Below, the refractive index at 589 nm, median optical transition energy, density and volume per atom are listed for 8 crystals that contain gallium. These values were obtained from calculations with HSE06 in VASP.

```
crystal,structure,refractive index at 589 nm,median optical transition energy (eV),density (g/cm³),volume per atom (Å³)
La2AlGaO6,R-3,2.003,10.9,6.9,11.302
ScGa3N4,P-43m,2.303,8.0,5.3,12.129
AlGaCu2Se4,I-4,2.863,6.2,5.1,22.015
Sc3Ga5N8,I-4m2,2.337,7.8,4.9,12.532
Sc3GaN4,P-43m,2.385,7.5,3.9,13.697
Li2AlGaSe4,I-4,2.305,7.1,3.8,23.280
GaInS3,Cc,2.358,7.2,3.7,24.890
AlGaTeS2,Imm2,2.477,6.6,3.7,25.951
```

The median optical transition energy and the refractive index at 589 nm broadly run in opposite directions: the crystals with a higher median optical transition energy mostly have a lower refractive index at 589 nm. This does not hold for Sc3GaN4 and Li2AlGaSe4. The median optical transition energy of Sc3GaN4 is higher (7.5 eV against 7.1 eV), but its refractive index at 589 nm is higher, at 2.385 against 2.305. The median optical transition energy ranges from 6.2 eV for AlGaCu2Se4 to 10.9 eV for La2AlGaO6.